# Table of effective hole mass and effective electron mass: crystals that contain aluminium

For 12 crystals that contain aluminium, effective hole mass and effective electron mass were calculated with MS2, using VASP. The table gives the results. Before these calculations, all structures had been relaxed with PBE. Mean atomic masses come from the formulas, not from the calculations.

| crystal | hole mass (mₑ) | electron mass (mₑ) | mean atomic mass (u) |
|---|---|---|---|
| Lu4AlGa3O12 (R3) | 1.892 | 0.33 | 56.40 |
| YAl7N8 (P3m1) | 1.126 | 0.46 | 24.36 |
| BeAl2O4 (Pnma) | 1.111 | 0.40 | 18.14 |
| LaAl2BiO6 (I-42m) | 1.305 | 0.30 | 49.78 |
| AlInAsP (Pm) | 0.208 | 0.11 | 61.92 |
| TaNbAl2O8 (C2/m) | 1.711 | 0.89 | 37.98 |
| Al7GaN8 (P3m1) | 0.756 | 0.31 | 23.17 |
| VAl2SbO8 (P3m1) | 1.984 | 0.97 | 29.55 |
| ScAlIn2N4 (P4mm) | 0.645 | 0.14 | 44.70 |
| AlGa4N5 (I-4m2) | 0.398 | 0.17 | 37.59 |
| Sc2AlBiO6 (R3) | 2.472 | 0.87 | 42.19 |
| Al7BN8 (P3m1) | 0.860 | 0.33 | 19.48 |

The table shows a tendency: a larger effective hole mass goes mostly with a larger effective electron mass. The tendency does not always hold. For Lu4AlGa3O12, the effective hole mass is larger than for YAl7N8 (1.892 mₑ against 1.126 mₑ), and still its effective electron mass is smaller (0.33 mₑ against 0.46 mₑ).